## Crystals of space group Cm that contain sulfur: formation energy, mean nearest-neighbour distance and density

We calculated the formation energy, mean nearest-neighbour distance and density of 10 crystals of space group Cm that contain sulfur with r2SCAN, using GPAW. The results are collected in the table.

| crystal | formation energy (eV/atom) | mean nearest-neighbour distance (Å) | density (g/cm³) |
|---|---|---|---|
| Ge2Sb2Te3S2 | -0.068 | 2.6013 | 5.157 |
| Bi2Sb2Te4SeS | -0.235 | 2.8566 | 6.410 |
| Ge2BiSbS5 | -0.256 | 2.4680 | 4.718 |
| Pb2TeS | -0.565 | 2.8889 | 7.523 |
| Cd3Te2S | -0.614 | 2.6626 | 5.490 |
| Cd2TeS | -0.650 | 2.6162 | 5.363 |
| TiSn3Se4S4 | -0.664 | 2.5495 | 4.756 |
| Zr2Sn2SeS7 | -1.088 | 2.5528 | 4.134 |
| Hf5Se3S | -1.115 | 2.6964 | 10.285 |
| CaMg2CdS4 | -1.553 | 2.4932 | 2.695 |

In most cases, the crystals with the larger mean nearest-neighbour distance also showed the higher density. An exception to this was found in Bi2Sb2Te4SeS compared with Hf5Se3S: 2.8566 Å against 2.6964 Å for the mean nearest-neighbour distance, which is larger for Bi2Sb2Te4SeS, but 6.410 g/cm³ against 10.285 g/cm³ for the density, which is lower for Bi2Sb2Te4SeS. The mean nearest-neighbour distance ranged from 2.4680 Å for Ge2BiSbS5 to 2.8889 Å for Pb2TeS.